The table below lists volume per atom, density and density of states near the Fermi level for 8 crystals that contain aluminium, calculated with PBEsol in VASP.

```
crystal,structure,volume per atom (Å³),density (g/cm³),DOS within 0.2 eV of the Fermi level (states/eV per atom)
YScAl2As4,I4/mmm,20.540,4.93,0.257
LaAl3Cu,I4mm,19.204,4.90,0.282
Zr2Al3Ga3,I-4m2,16.755,5.85,0.253
Ti2AlGa,Pmmm,15.407,5.19,0.816
Al5Ni2,I4/mmm,13.704,4.37,0.329
Al3CoIr4,P3m1,13.538,13.93,0.629
TiNbAl3Ni3,R3m,13.459,6.13,0.349
Sr2AlNiO6,P4/mmm,10.833,5.47,0.830
```

A larger volume per atom mostly goes together with a lower density of states near the Fermi level in this table. Ti2AlGa and TiNbAl3Ni3 do not follow the tendency. The volume per atom is 15.407 Å³ for Ti2AlGa and 13.459 Å³ for TiNbAl3Ni3, so larger for Ti2AlGa, while the density of states near the Fermi level of Ti2AlGa (0.816 states/eV per atom) is higher than that of TiNbAl3Ni3 (0.349 states/eV per atom). Although Al5Ni2 and Al3CoIr4 are close in volume per atom, at 13.704 Å³ and 13.538 Å³, their density of states near the Fermi level is 0.329 states/eV per atom and 0.629 states/eV per atom respectively.